### Values of minimum direct gaps in crystals that contain phosphorus

This entry gives the calculated minimum direct gaps for 13 crystals that contain phosphorus, obtained with HSE06 in PySCF. The crystal structures come from an earlier relaxation with a different method, r2SCAN. The formula of each crystal fixes its mean atomic mass, so this column is not a calculated result.

```
crystal	structure	minimum direct gap (eV)	mean atomic mass (u)
Ga2AsP	Pmn2_1	1.84	61.3
Ga2AsP	P-4m2	1.81	61.3
Al4SbAs2P	I-4	1.80	51.3
GaInP2	P-4m2	1.64	61.6
AlInAsP	R3m	1.41	61.9
InP	wurtzite	1.28	72.9
BaP	P-6m2	1.25	84.2
Al3AsPN	Imm2	1.23	33.5
InP	zinc blende	1.23	72.9
SiSnPb2P4	I-4	0.82	85.6
In2AsP	Pmn2_1	0.64	83.9
In2AsP	P3m1	0.61	83.9
AlInSbP	P3m1	0.59	73.6
```

Crystals with a larger minimum direct gap tend to have a lower mean atomic mass, though not in every case. GaInP2 runs against this trend. Its minimum direct gap is larger than that of Al3AsPN (1.64 eV against 1.23 eV), yet its mean atomic mass is higher (61.6 u against 33.5 u). The table places Ga2AsP (Pmn2_1) at the top in minimum direct gap with 1.84 eV and AlInSbP at the bottom with 0.59 eV.